The table that follows gives calculated values of band gap, volume per atom and formation energy for 13 crystals that contain oxygen. All calculations were run in VASP with PBEsol.

```
crystal,band gap (eV),volume per atom (Å³),formation energy (eV/atom)
CdCo2O3 (P6_3mc),0.000,12.560,-0.7008
FeRuBi2O6 (C2/m),0.000,12.117,-1.0337
TiSeO (half-Heusler),0.000,15.108,-1.1298
Li7AgO4 (P2/m),2.163,12.386,-1.4323
TiCdTeO2 (P4/mmm),0.000,17.283,-1.4865
CaH2CClO3 (C2/m),3.499,11.553,-1.7529
Nb2Pb3O8 (C2),2.905,15.713,-2.0187
CaCr2O4 (spinel),0.832,11.547,-2.3066
Th2SbIO2 (P4mm),0.000,21.431,-2.5171
Sc2ZrPbO6 (P4/mmm),0.849,12.487,-2.5988
HfSi3O8 (P3),5.091,18.525,-2.9785
HfTi2VO8 (Cmmm),0.000,10.670,-3.0537
Zr3NbO8 (R-3m),0.000,10.655,-3.2444
```

Ordering the crystals by formation energy does not bring any clear order into their values of volume per atom. The volume per atom ranges from 10.655 Å³ for Zr3NbO8 to 21.431 Å³ for Th2SbIO2. Calculations with PBEsol tend to give band gaps smaller than the measured ones. Not all of these crystals need exist outside of calculation. Results of this kind leave open whether they can be made.